Using FLEUR MaX-R8.1, PBE calculations were carried out for 12 crystals of space group R3m. The table holds their calculated Fermi velocity and density of states near the Fermi level. The geometries came from an earlier relaxation with r2SCAN. The mean atomic mass in the table was not a calculated result but followed from the formula.

| crystal | mean Fermi velocity (×10⁵ m/s) | mean atomic mass (u) | DOS within 0.2 eV of the Fermi level (states/eV per atom) |
|---|---|---|---|
| TiWGe | 3.0 | 101.45 | 1.006 |
| InAuTeSe | 6.5 | 129.59 | 0.560 |
| TiRuCN | 2.6 | 43.74 | 0.626 |
| NaMoSO | 4.5 | 41.75 | 0.415 |
| AuBiTeSe | 7.0 | 153.13 | 0.306 |
| TiVCN | 4.3 | 31.21 | 0.426 |
| TiMoCN | 5.2 | 42.46 | 0.394 |
| TiWC | 2.6 | 81.24 | 0.702 |
| TiWCN | 6.2 | 64.43 | 0.334 |
| TiWSiC | 3.8 | 67.95 | 0.713 |
| Si3C | 6.6 | 24.07 | 0.177 |
| TaWSiC | 4.2 | 101.22 | 0.721 |

Crystals with a higher density of states near the Fermi level mostly had a lower Fermi velocity. An exception appeared between TaWSiC and TiRuCN. The density of states near the Fermi level was 0.721 states/eV per atom for TaWSiC and 0.626 states/eV per atom for TiRuCN, but the Fermi velocity was 4.2 ×10⁵ m/s and 2.6 ×10⁵ m/s, so the Fermi velocity of TaWSiC was higher. Of all entries, TiWGe gave the highest density of states near the Fermi level (1.006 states/eV per atom) and Si3C the lowest (0.177 states/eV per atom).